Computed Poisson's ratio, volume per atom, shear modulus and transverse speed of sound of crystals that contain nickel

The following table gives calculated Poisson's ratio, volume per atom, shear modulus and transverse speed of sound for 7 crystals that contain nickel. The calculations used MACE-MPA-0 as implemented in MACE.

| crystal | Poisson's ratio | volume per atom (Å³) | shear modulus (GPa) | transverse speed of sound (km/s) |
|---|---|---|---|---|
| Co2NiPtSi8 (C2/m) | 0.368 | 13.9 | 47.28 | 2.818 |
| HfNiBi2O6 (R3) | 0.305 | 13.6 | 48.98 | 2.312 |
| NiSbO3 (R3) | 0.330 | 12.2 | 57.49 | 3.037 |
| Ni3Pd2PtSi3 (Amm2) | 0.349 | 12.8 | 60.76 | 2.508 |
| ErNi4Ag (F-43m) | 0.306 | 14.0 | 64.54 | 2.531 |
| Mn2NiSnO6 (R3) | 0.323 | 11.1 | 70.03 | 3.489 |
| MnFe2Ni5 (Cmmm) | 0.271 | 11.3 | 97.95 | 3.409 |

On the whole, the volume per atom falls as the transverse speed of sound rises, though the trend admits exceptions. One departure from the trend concerns Co2NiPtSi8 and Ni3Pd2PtSi3. The transverse speed of sound is 2.818 km/s for Co2NiPtSi8 and 2.508 km/s for Ni3Pd2PtSi3, while the volume per atom is 13.9 Å³ and 12.8 Å³ respectively, so the volume per atom of Co2NiPtSi8 is larger. Likewise, ErNi4Ag and HfNiBi2O6 do not follow the pattern. With 2.531 km/s, ErNi4Ag has the higher transverse speed of sound of the two, compared with 2.312 km/s for HfNiBi2O6, yet the volume per atom of ErNi4Ag (14.0 Å³) is larger than that of HfNiBi2O6 (13.6 Å³).